**Films that contain manganese: density of states near the Fermi level, work function and net spin moment per atom**

All values below are calculated results, not measurements: density of states near the Fermi level, work function and net spin moment per atom of 13 films that contain manganese, obtained with PBEsol using SIESTA 5.4.2. Structures were not relaxed at this level but taken from a PBE relaxation.

| crystal | crystal structure | film | DOS within 0.2 eV of the Fermi level (states/eV per atom) | work function (eV) | net moment per atom (μB) |
|---|---|---|---|---|---|
| MnCdTe2(10-10) | P-3m1 | 14.7 Å | 0.27 | 4.9 | 1.220 |
| MnPtSb(110) | half-Heusler | 8.8 Å | 0.40 | 4.4 | 1.368 |
| Mn2TeS(11-20) | R3m | 6.3 Å | 0.48 | 5.0 | 2.331 |
| MnGa(110) | P4/mmm | 11.5 Å | 0.64 | 4.5 | 1.427 |
| MnSi(001) | P2_13 | 4.5 Å | 0.65 | 4.3 | 1.115 |
| TiMnSbAs(11-20) | P3m1 | 7.5 Å | 0.71 | 4.4 | 0.986 |
| Mn3Co2O5(001) | – | 11 Å, Co at the surface | 0.72 | 3.8 | 1.863 |
| MnCoS2(11-20) | R-3m | 5.3 Å | 0.72 | 4.3 | 1.173 |
| MnInNi2(110) | Heusler | 6.4 Å | 0.74 | 4.4 | 1.102 |
| MnFeNi2(110) | P4/mmm | 7.4 Å | 0.86 | 4.1 | 1.995 |
| Mn2ZnAl(110) | P4/mmm | 7.7 Å | 0.88 | 4.2 | 1.478 |
| LaMn2Ge2(101) | I4/mmm | 3.8 Å | 0.92 | 4.4 | 1.336 |
| MnMo(100) | Cmmm | 10.9 Å | 0.93 | 3.4 | 0.899 |

Of all entries, Mn2TeS(11-20) has the largest net spin moment per atom, at 2.331 μB. MnMo(100) has the smallest, at 0.899 μB. I see no consistent connection between density of states near the Fermi level and net spin moment per atom in these data.